Using VASP with mBJ, we calculated the band gaps of 11 crystals of space group R3c. The results are tabulated here. Crystal structures were relaxed beforehand with PBE. The formula alone determines the mean atomic mass listed in the table.

| crystal | band gap (eV) | mean atomic mass (u) |
|---|---|---|
| ScInO3 | 4.493 | 41.55 |
| LiNbO3 | 4.163 | 29.57 |
| Ag3PSe3 | 1.357 | 84.50 |
| ScGaO3 | 5.529 | 32.54 |
| ScBiO3 | 4.135 | 60.39 |
| ScAlO3 | 5.844 | 23.99 |
| LiNbS3 | 1.090 | 39.21 |
| Ag3AsSe3 | 1.194 | 90.78 |
| Ag3SbSe3 | 1.013 | 97.47 |
| ScGaS3 | 2.209 | 42.17 |
| Ag3BiSe3 | 1.073 | 109.93 |

We find the smallest band gap for Ag3SbSe3, 1.013 eV, and the largest for ScAlO3, 5.844 eV. In general, mean atomic mass falls as band gap rises in this set. An exception is ScBiO3, whose band gap of 4.135 eV exceeds that of LiNbS3 (1.090 eV), yet whose mean atomic mass (60.39 u) is higher than that of LiNbS3 (39.21 u). Replacing one element by its heavier group neighbour shifts band gap without a consistent direction: Ag3PSe3 1.357 eV, Ag3AsSe3 1.194 eV, Ag3SbSe3 1.013 eV, Ag3BiSe3 1.073 eV.